Computed maximum atomic spin moment and gap between filled and empty levels for point defects in crystals that contain silicon

Below are 9 point defects in crystals that contain silicon. Their maximum atomic spin moment and gap between filled and empty levels were calculated with PBEsol. The program was VASP.

| crystal | crystal structure | defect | max. spin moment of an atom (μB) | gap between filled and empty levels (eV) |
|---|---|---|---|---|
| Mg2SiO4 | P-3m1 | N-doped, cell of 42 atoms | 0.508 | 0.7 |
| SiGe4SnN8 | R3m | Ge vacancy (4-fold site), cell of 27 atoms | 0.565 | 0.0 |
| NaAlSi2O6 | C2/c | Al vacancy, cell of 39 atoms | 0.449 | 0.0 |
| Th2SiGeO8 | I-4m2 | B-doped, cell of 48 atoms | 0.182 | 0.1 |
| Si2N2O | Cmc2_1 | 16.7% P | 0.340 | 0.8 |
| Si3Bi2O9 | P6_3/m | Ti-doped, cell of 28 atoms | 0.778 | 0.5 |
| Si2GeSnO8 | C2 | Fe-doped, cell of 48 atoms | 3.055 | 0.7 |
| HfSiO4 | P2_1 | Al-doped, cell of 24 atoms | 0.140 | 0.0 |
| CaCoSi2O6 | C2/c | H interstitial, cell of 41 atoms | 2.461 | 0.0 |

Fe-doped Si2GeSnO8 has the largest maximum atomic spin moment, with 3.055 μB. Al-doped HfSiO4 has the smallest, with 0.140 μB. The maximum atomic spin moment does not tell us much about the gap between filled and empty levels here.